Crystals of three elements compared by density and density of states near the Fermi level

The table below lists the calculated density and density of states near the Fermi level of 11 crystals of three elements. All values were obtained with BLYP in Quantum ESPRESSO.

| crystal | density (g/cm³) | DOS within 0.2 eV of the Fermi level (states/eV per atom) |
|---|---|---|
| AlRu2W (Heusler) | 11.5 | 1.11 |
| Fe3PdN (Pm-3m) | 7.9 | 0.84 |
| HfNbO4 (P-4m2) | 8.1 | 0.69 |
| TiPtSi2 (P4/mmm) | 8.2 | 0.63 |
| WMoN2 (P-6m2) | 11.9 | 0.62 |
| FeRu2Si (Heusler) | 8.8 | 0.59 |
| Nb2CN (Pmm2) | 7.5 | 0.58 |
| TiIrSi2 (P4/mmm) | 8.4 | 0.55 |
| Ta2CN (P-6m2) | 13.8 | 0.54 |
| TiNiSi2 (P4/mmm) | 5.0 | 0.51 |
| TaMoN2 (P6_3/mmc) | 11.6 | 0.29 |

No consistent connection between density and density of states near the Fermi level can be read from these values.